The table below lists the density, volume per atom and formation energy of 12 crystals that contain sulfur, which I calculated with MACE-MPA-0 in MACE. The mean atomic mass in the table is not a calculated result. It follows directly from the chemical formula. Whether all of these crystals can actually be made is not something these calculations show. Some of them exist only on paper.

<table>
<tr><th>crystal</th><th>density (g/cm³)</th><th>volume per atom (Å³)</th><th>formation energy (eV/atom)</th><th>mean atomic mass (u)</th></tr>
<tr><td>Pb2SO (Pmma)</td><td>8.6</td><td>22.300</td><td>-0.6706</td><td>116</td></tr>
<tr><td>Bi4TeSO4 (P4/nmm)</td><td>9.1</td><td>19.276</td><td>-1.0600</td><td>106</td></tr>
<tr><td>Au2S3 (Fdd2)</td><td>7.3</td><td>22.340</td><td>0.0687</td><td>98</td></tr>
<tr><td>InAgSeS (I2_12_12_1)</td><td>5.1</td><td>27.162</td><td>-0.4355</td><td>83</td></tr>
<tr><td>Ge2Sn2TeSeS2 (Pmm2)</td><td>5.1</td><td>26.358</td><td>-0.2526</td><td>82</td></tr>
<tr><td>Cd3SeS2 (Cm)</td><td>4.8</td><td>27.568</td><td>-0.6408</td><td>80</td></tr>
<tr><td>HfNbS4 (P-4m2)</td><td>5.7</td><td>19.547</td><td>-0.9515</td><td>67</td></tr>
<tr><td>Zn3CdSeS3 (Amm2)</td><td>4.5</td><td>22.494</td><td>-0.7138</td><td>60</td></tr>
<tr><td>KFeSeS (Cc)</td><td>3.4</td><td>25.237</td><td>-0.7125</td><td>51</td></tr>
<tr><td>NaAl2Ag3B2S8 (C2)</td><td>3.7</td><td>19.284</td><td>-0.5944</td><td>42</td></tr>
<tr><td>Li2CdSiS4 (I-4)</td><td>2.8</td><td>21.208</td><td>-0.9753</td><td>35</td></tr>
<tr><td>CaSO3 (Pnma)</td><td>2.8</td><td>14.286</td><td>-2.2858</td><td>24</td></tr>
</table>

Taking only the 3 crystals that contain oxygen, I get a mean density of 6.8 g/cm³, compared with 4.7 g/cm³ for all other entries. Crystals with a higher mean atomic mass tend to have a higher density as well, though not in every case.

I find that InAgSeS and HfNbS4 break the tendency. InAgSeS has the higher mean atomic mass (83 u to 67 u), while its density, 5.1 g/cm³, is lower than that of HfNbS4, 5.7 g/cm³. The lower density of InAgSeS comes from the space its atoms occupy. Its volume per atom is 27.162 Å³, compared with 19.547 Å³ for HfNbS4, and that outweighs the heavier atoms.